This table gives density, formation energy, volume per atom and minimum direct gap for 16 crystals of space group P-4m2. None of these values are measured. They come from r2SCAN calculations carried out in GPAW 26.7.0.

```
crystal      density (g/cm³)  formation energy (eV/atom)  volume per atom (Å³)  minimum direct gap (eV)
AgInTe2                 5.87                      −0.367                 33.82                      0.2
Ga3CuAs2Se2             5.37                      −0.508                 22.44                      0.3
In2AsP                  5.17                      −0.387                 26.97                      0.5
Al4SbP2N                3.32                      −0.541                 19.14                      0.6
YGaP2                   3.56                      −0.740                 25.69                      0.8
Al3BP2N2                2.92                      −0.867                 12.92                      0.8
B2BiAs                  7.53                       0.439                 16.85                      0.9
Na2MgZnAs2              3.70                      −0.675                 21.38                      1.1
ZnPbSe2                 5.95                      −0.550                 30.06                      1.5
InAlN2                  5.51                      −0.774                 12.81                      1.6
CsNaMgSe2               3.46                      −0.969                 32.50                      2.1
CsRbMgSe2               3.75                      −1.005                 35.49                      2.1
CsKMgSe2                3.43                      −1.026                 34.26                      2.3
ScNbO4                  5.30                      −3.246                 10.54                      2.6
NbAlO4                  5.19                      −2.898                  9.81                      2.7
GaAlN2                  4.68                      −1.096                 11.07                      3.4
```

Crystals with a larger minimum direct gap mostly have a lower formation energy, though this is a tendency and not a strict rule. The trend does not hold for ZnPbSe2 and Al3BP2N2. The minimum direct gap is 1.5 eV for ZnPbSe2 and 0.8 eV for Al3BP2N2, while the formation energy is −0.550 eV/atom and −0.867 eV/atom respectively, so the formation energy of ZnPbSe2 is higher. Down the group, the formation energy shows no steady trend: CsNaMgSe2 −0.969 eV/atom, CsKMgSe2 −1.026 eV/atom, CsRbMgSe2 −1.005 eV/atom.